Crystals of space group P4/mmm that contain oxygen compared by effective hole mass and minimum direct gap

The effective hole mass and minimum direct gap shown here were calculated for 13 crystals of space group P4/mmm that contain oxygen with SIESTA at the PBE level. The calculations start from structures that had already been relaxed with PBEsol. The mean atomic mass is not a calculated result. It follows from the chemical formula.

| crystal | hole mass (mₑ) | minimum direct gap (eV) | mean atomic mass (u) |
|---|---|---|---|
| Mg6ZnCdO8 | 0.643 | 3.3 | 28.23 |
| SrTiAl2O6 | 0.633 | 0.9 | 28.54 |
| SrZrAl2O6 | 0.785 | 2.4 | 32.88 |
| SrHfAl2O6 | 0.828 | 2.8 | 41.61 |
| La2ScAlO6 | 0.762 | 2.9 | 44.58 |
| La2ScGaO6 | 0.794 | 2.9 | 48.85 |
| Ti2SnPbO6 | 0.346 | 1.0 | 51.76 |
| Ti3SnPb2O9 | 0.425 | 1.3 | 54.71 |
| NbAlPb2O6 | 0.452 | 0.8 | 63.03 |
| NbGaPb2O6 | 0.473 | 1.1 | 67.30 |
| HfTiPb2O6 | 0.434 | 1.7 | 73.68 |
| HfSnPb2O6 | 1.701 | 2.5 | 80.76 |
| Hf3SnPb2O9 | 0.466 | 2.2 | 80.84 |

The effective hole mass ranges from 0.346 mₑ for Ti2SnPbO6 to 1.701 mₑ for HfSnPb2O6. Crystals with larger effective hole masses mostly have larger minimum direct gaps as well. Compare SrTiAl2O6 and HfTiPb2O6. With 0.633 mₑ, the effective hole mass of SrTiAl2O6 is larger than the 0.434 mₑ of HfTiPb2O6, yet its minimum direct gap, 0.9 eV, is smaller than 1.7 eV. Mg6ZnCdO8 and SrTiAl2O6 have nearly the same effective hole mass (0.643 mₑ and 0.633 mₑ) but clearly different minimum direct gaps (3.3 eV and 0.9 eV). These results do not establish that all of the crystals can be synthesized, and some exist only as calculated structures.